Crystals that contain ruthenium: density, bulk modulus and Young's modulus

For 15 crystals that contain ruthenium, the table gives the density, bulk modulus and Young's modulus as calculated with MACE-MPA-0 in MACE 0.3.16.

| crystal | structure | density (g/cm³) | bulk modulus (GPa) | Young's modulus (GPa) |
|---|---|---|---|---|
| ZnRuAs2 | R3m | 6.0 | 64 | 20.7 |
| La2Al8Ru | P4/mmm | 4.4 | 80 | 141.6 |
| Ba4TiRuO8 | Cmmm | 6.2 | 95 | 121.6 |
| AlRuBi2O6 | R3 | 8.7 | 107 | 107.0 |
| NiPd2RuGe4 | Pm | 8.9 | 123 | 118.8 |
| Ti7Al4Ru3 | P4mm | 5.7 | 131 | 143.6 |
| CoPtRuSi6 | Cmcm | 6.5 | 149 | 65.7 |
| Lu2CoRuC2 | Pmmm | 10.0 | 150 | 173.1 |
| LiLaRu2O6 | Imm2 | 6.3 | 152 | 119.9 |
| CoNi2RuSi8 | R-3m | 5.1 | 168 | 108.9 |
| CoRuSiGe | P2_1 | 8.4 | 188 | 260.7 |
| FeCo2Ni2Ru | Pc | 9.3 | 188 | 237.2 |
| Al6Pt5Ru | C2/m | 11.9 | 188 | 163.4 |
| Co2NiRu | P-6m2 | 9.7 | 214 | 279.0 |
| NiRu2 | P-3m1 | 11.0 | 246 | 337.8 |

Most crystals that have a higher bulk modulus also show a higher Young's modulus. The tendency does not hold for CoPtRuSi6 and La2Al8Ru. With 149 GPa against 80 GPa, CoPtRuSi6 has the higher bulk modulus, yet its Young's modulus (65.7 GPa) is lower than that of La2Al8Ru (141.6 GPa). A mean Young's modulus of 216.3 GPa holds for the 5 crystals that contain nickel, against 131.7 GPa for the remaining ones. The table places NiRu2 at one end of the Young's modulus range, with 337.8 GPa, and ZnRuAs2 at the other, with 20.7 GPa.

The calculations do not establish that each crystal can be made, and a few of them exist only on paper.